The following table covers 12 crystals that contain germanium. It shows their calculated formation energy and Young's modulus, obtained with SevenNet-0 in SevenNet 0.13.0. Unlike the other columns, the mean atomic mass was not computed. It is simply read off from the formula.

| crystal | structure | formation energy (eV/atom) | Young's modulus (GPa) | mean atomic mass (u) |
|---|---|---|---|---|
| InGe | zinc blende | 0.1632 | 33.7 | 94 |
| Ti3V3Si2Ge | P-6 | −0.6423 | 140.1 | 47 |
| Sc2GeTe4 | I-4m2 | −0.8530 | 51.7 | 96 |
| Si6Ge3C | Cm | 0.1825 | 92.8 | 40 |
| CoPtSiGe | Pm | −0.5365 | 112.0 | 89 |
| Ni7PtSiGe7 | Cm | −0.3508 | 81.4 | 71 |
| Ca6GeSnO2 | P4/mmm | −1.6324 | 78.5 | 46 |
| NiGeAs | half-Heusler | −0.2114 | 46.1 | 69 |
| SiGeSn2O8 | I-4m2 | −1.8356 | 204.3 | 39 |
| Cd2SiGeO6 | R3 | −1.7295 | 127.5 | 42 |
| PdPtGe2 | Pmn2_1 | −0.4889 | 56.5 | 112 |
| Pd6Si2Ge | P-6 | −0.6423 | 71.6 | 85 |

On the whole, a higher Young's modulus goes with a lower mean atomic mass in this table. A few crystals may not follow this. Not every pair fits. Compare Ti3V3Si2Ge (Young's modulus 140.1 GPa, mean atomic mass 47 u) with Si6Ge3C (Young's modulus 92.8 GPa, mean atomic mass 40 u). The Young's modulus is higher for Ti3V3Si2Ge, and yet the mean atomic mass is higher. It helps to look at a subset. Among the crystals, 7 contain silicon. Their mean Young's modulus is 118.5 GPa, against 53.3 GPa for the remaining ones.